This table contains 9 crystals of space group P6/mmm. Their c-axis Drude plasma energy, transverse speed of sound, bulk modulus and basal-plane product of resistivity and mean free path were computed in GPAW with PBEsol.

```
crystal  c-axis Drude plasma energy (eV)  transverse speed of sound (km/s)  bulk modulus (GPa)  basal-plane product of resistivity and mean free path (×10⁻¹⁶ Ω m²)
YGa2                                4.08                              2.98                79.3                                                               12.963
NbAl2                               5.00                              3.53               139.8                                                               12.221
YB2                                 4.81                              5.60               174.2                                                               10.199
TaB2                                9.35                              4.13               318.9                                                                5.869
Na2Tl                               8.09                              1.21                16.7                                                               26.471
VB2                                 6.65                              6.98               297.7                                                                7.622
Ti                                  3.31                              3.67               122.0                                                               13.668
NbB2                                8.81                              5.60               303.4                                                                6.195
Li2Pt                               8.45                              1.94                72.3                                                               25.172
```

The bulk modulus ranges from 16.7 GPa for Na2Tl to 318.9 GPa for TaB2. A tendency is seen for the bulk modulus to fall as the basal-plane product of resistivity and mean free path rises: a larger basal-plane product of resistivity and mean free path mostly goes with a lower bulk modulus.

This tendency is not followed by Ti and YGa2. Although Ti has the larger basal-plane product of resistivity and mean free path (13.668 ×10⁻¹⁶ Ω m², compared with 12.963 ×10⁻¹⁶ Ω m² for YGa2), its bulk modulus of 122.0 GPa is higher than the 79.3 GPa of YGa2. The bulk modulus is seen to rise at every step of the series VB2 297.7 GPa, NbB2 303.4 GPa, TaB2 318.9 GPa, in which a single element is replaced by the next one down its group.